### Calculated density and formation energy for crystals of three elements

Below are density and formation energy of 15 crystals of three elements. All values were calculated in GPAW 26.7.0 with LDA.

| crystal | structure | density (g/cm³) | formation energy (eV/atom) |
|---|---|---|---|
| AlPN2 | R3m | 3.531 | −0.508 |
| ZrClF | P6_3/mmc | 3.794 | −2.084 |
| ZrTiO4 | Cmmm | 5.019 | −3.554 |
| HfTi3Si8 | C222 | 5.379 | −0.631 |
| CuPN2 | I-42d | 5.485 | −0.450 |
| Zn2TeSe | P3m1 | 5.815 | −0.502 |
| Cu2BrN | C2 | 6.002 | 0.259 |
| GaCuTe2 | I-42d | 6.244 | −0.252 |
| BaZrO3 | cubic perovskite | 6.470 | −3.684 |
| Pb4ICl7 | Pm | 6.606 | −1.283 |
| NbV3C4 | Pm-3m | 6.619 | −0.486 |
| NaTaO3 | R3c | 7.306 | −2.974 |
| BaSnO3 | cubic perovskite | 7.434 | −2.582 |
| GeBi2Te4 | I-4m2 | 7.557 | −0.037 |
| Ta2PC | P6_3/mmc | 12.932 | −0.867 |

These entries show no clear dependence of the density on the formation energy. The density is highest for Ta2PC (12.932 g/cm³) and lowest for AlPN2 (3.531 g/cm³).